**On the elastic constant C12, formation energy, elastic constant C11 and volume per atom of crystals of space group P3m1**

Calculations with SevenNet-0 in SevenNet yield the elastic constant C12, formation energy, elastic constant C11 and volume per atom for 10 crystals of space group P3m1. These values make up the table.

```
crystal       C12 (GPa)  formation energy (eV/atom)  C11 (GPa)  volume per atom (Å³)
Ge7Pb             30.11                        0.08       47.8                 26.33
Zn5HgSe2S4        47.62                       −0.65       91.4                 22.42
Be3HgS4           37.25                       −0.70      103.8                 17.00
Co3Pt2Si3Ge2     123.84                       −0.08       87.3                 15.29
CoNi2Pt2Si4      184.10                       −0.41      273.0                 14.08
CoNiPtSi6        144.74                       −0.44      181.9                 14.05
TaVC             136.33                       −0.52      322.0                 12.85
Al4Ni5Cu3        131.84                       −0.43      232.6                 11.89
Zn4SiGeO8        118.98                       −1.71      116.9                 11.42
AlB3P2N2         239.04                       −0.49      217.1                  9.94
```

Among these crystals, AlB3P2N2 reaches the highest elastic constant C12. The crystal with the lowest elastic constant C12 is Ge7Pb. The elastic constant C12 and the elastic constant C11 mostly rise together in this table. Compare AlB3P2N2 with TaVC. The elastic constant C12 is 239.04 GPa for AlB3P2N2 and 136.33 GPa for TaVC. The elastic constant C11, however, is 217.1 GPa for AlB3P2N2 and 322.0 GPa for TaVC, so it is lower for AlB3P2N2. The tendency also fails for Co3Pt2Si3Ge2 and Be3HgS4. The elastic constant C12 is higher for Co3Pt2Si3Ge2 (123.84 GPa) than for Be3HgS4 (37.25 GPa). The elastic constant C11, by contrast, is lower for Co3Pt2Si3Ge2 (87.3 GPa) than for Be3HgS4 (103.8 GPa).